# Worked example: volume per atom and density of crystals that contain hafnium

The values in the table are not measured but calculated: volume per atom and density for 11 crystals that contain hafnium, obtained with r2SCAN in VASP. Unlike the other columns, the mean atomic mass comes straight from the formula and not from the calculations.

| crystal | mean atomic mass (u) | volume per atom (Å³) | density (g/cm³) |
|---|---|---|---|
| HfNb3N4 (I4/mmm) | 64.15 | 10.9 | 9.754 |
| Hf6CN5 (P-3m1) | 96.08 | 11.6 | 13.697 |
| Hf3Pd5 (P4/mmm) | 133.45 | 17.1 | 12.957 |
| Hf2AlC (Imm2) | 98.99 | 15.5 | 10.619 |
| HfWO4 (P4/nmm) | 71.05 | 10.3 | 11.485 |
| HfTiNb2Si4 (R3m) | 65.56 | 17.4 | 6.274 |
| ZrHf3O8 (Pm-3m) | 62.89 | 10.7 | 9.742 |
| Hf4BC3 (Pm-3m) | 95.10 | 12.8 | 12.360 |
| HfGeO4 (I4_1/a) | 52.52 | 10.3 | 8.503 |
| Hf3NbO8 (P-4m2) | 63.03 | 10.8 | 9.654 |
| HfMoN2 (P-3m1) | 75.61 | 10.9 | 11.520 |

- The highest density in the table is that of Hf6CN5, at 13.697 g/cm³. At the other end stands HfTiNb2Si4, with 6.274 g/cm³.
- As a rule, the mean atomic mass and the density rise together here, although the rule need not hold for every pair.
- A case that runs against it is HfTiNb2Si4, whose mean atomic mass of 65.56 u exceeds the 62.89 u of ZrHf3O8, while its density of 6.274 g/cm³ is lower than the value for ZrHf3O8, 9.742 g/cm³.
- Comparing HfTiNb2Si4 with ZrHf3O8, we find that HfTiNb2Si4 has the heavier atoms but also the larger volume per atom (17.4 Å³ against 10.7 Å³). The larger volume explains why HfTiNb2Si4 is less dense.